**Lattice parameter a and band gap in crystals with the rock-salt structure that contain fluorine**

I ran PBE calculations in SIESTA 5.4.2 on 6 crystals with the rock-salt structure that contain fluorine to get their lattice parameter a and band gap. The table gives the results.

```
crystal   a (Å)  band gap (eV)
KF       5.4117           5.98
RbF      5.7215           5.53
LiF      4.0946           8.58
AgF      5.0236           0.00
NaF      4.7145           6.00
CsF      6.0650           5.33
```

In this set the band gap is smallest for AgF (0.00 eV) and largest for LiF (8.58 eV). Crystals with a larger lattice parameter a mostly have a smaller band gap, though not without exceptions. Compare RbF with AgF: the first has the larger lattice parameter a (5.7215 Å against 5.0236 Å) and still the larger band gap (5.53 eV against 0.00 eV).

With PBE, the calculated band gaps usually come out smaller than the measured values.